The table below has 9 films with (010) faces in it. The columns are minimum direct gap, surface energy, ionisation energy and electron affinity. None of it is measured. It all comes from PBE runs in VASP.

| crystal | crystal structure | film | minimum direct gap (eV) | surface energy (J/m²) | ionisation energy (eV) | electron affinity (eV) |
|---|---|---|---|---|---|---|
| Sn3Te2(010) | P2_1/m | 6.0 Å | 0.3 | 0.21 | 4.271 | 4.08 |
| ScAl3N4(010) | Cm | 4.8 Å | 2.0 | 1.82 | 4.787 | 2.88 |
| Si2GeC(010) | Cm | 3.4 Å | 1.0 | 0.70 | 4.856 | 4.02 |
| In3AsP2(010) | Imm2 | 12.8 Å | 0.7 | 0.57 | 5.035 | 4.30 |
| Mg3Zn2O5(010) | Immm | 6.4 Å | 2.3 | 0.77 | 5.165 | 2.87 |
| AlGaInP3(010) | Imm2 | 8.0 Å | 1.6 | 0.70 | 5.372 | 4.09 |
| GaAlP2(010) | Pmc2_1 | 6.7 Å | 1.9 | 0.61 | 5.575 | 3.96 |
| AlAgSeS(010) | Cc | 12.5 Å | 1.8 | 0.34 | 5.774 | 4.08 |
| LaTaO4(010) | Cmc2_1 | 15.0 Å | 3.4 | 0.67 | 6.121 | 2.80 |

Now compare the minimum direct gap with the electron affinity. A larger minimum direct gap mostly comes with a smaller electron affinity. Here's an exception. The minimum direct gap of AlGaInP3(010), 1.6 eV, is larger than the 0.3 eV of Sn3Te2(010). Even so, the electron affinity of AlGaInP3(010) is larger: 4.09 eV, where Sn3Te2(010) has 4.08 eV. For the minimum direct gap, the two ends are LaTaO4(010) at 3.4 eV and Sn3Te2(010) at 0.3 eV.